## Crystals that contain molybdenum: mean nearest-neighbour distance, density of states near the Fermi level and density

The mean nearest-neighbour distance, density of states near the Fermi level and density given here for 16 crystals that contain molybdenum are computed values. They come from PBE calculations carried out with GPAW 26.7.0.

| crystal | mean nearest-neighbour distance (Å) | DOS within 0.2 eV of the Fermi level (states/eV per atom) | density (g/cm³) |
|---|---|---|---|
| NbAl6Mo (P-6m2) | 2.78 | 0.648 | 4.6 |
| FeMoB8 (C2/m) | 1.81 | 0.101 | 5.0 |
| TiMoSi (P3m1) | 2.55 | 0.636 | 5.9 |
| Zr3MoSi4 (Pm) | 2.57 | 0.570 | 6.0 |
| Ti2NbMoC4 (Cmm2) | 2.19 | 0.814 | 6.3 |
| Al4NiRhMo2 (R-3m) | 2.59 | 1.150 | 6.8 |
| ZrMoC2 (R-3m) | 2.24 | 0.330 | 7.6 |
| TaNbMo2P4 (Amm2) | 2.48 | 0.479 | 8.0 |
| TaMoSi2 (R-3m) | 2.52 | 0.920 | 8.4 |
| Ru2Mo2CN3 (P3m1) | 2.05 | 0.841 | 8.9 |
| Ni4Mo (I4/m) | 2.54 | 1.079 | 9.4 |
| TaMo4CN4 (P-6m2) | 2.19 | 0.421 | 10.2 |
| TaMo3 (Cmmm) | 2.73 | 0.482 | 11.9 |
| TaMoN2 (Pmm2) | 2.20 | 0.400 | 12.0 |
| NbW2Mo (Pm) | 2.76 | 0.428 | 14.1 |
| ReMo (Cmmm) | 2.71 | 0.936 | 15.3 |

Within this set, the density does not follow the mean nearest-neighbour distance in any evident way. Compare NbAl6Mo and NbW2Mo. Their mean nearest-neighbour distances are 2.78 Å and 2.76 Å, nearly equal. Their densities are 4.6 g/cm³ and 14.1 g/cm³, clearly different. Of all crystals listed, ReMo has the highest density (15.3 g/cm³). NbAl6Mo has the lowest density (4.6 g/cm³).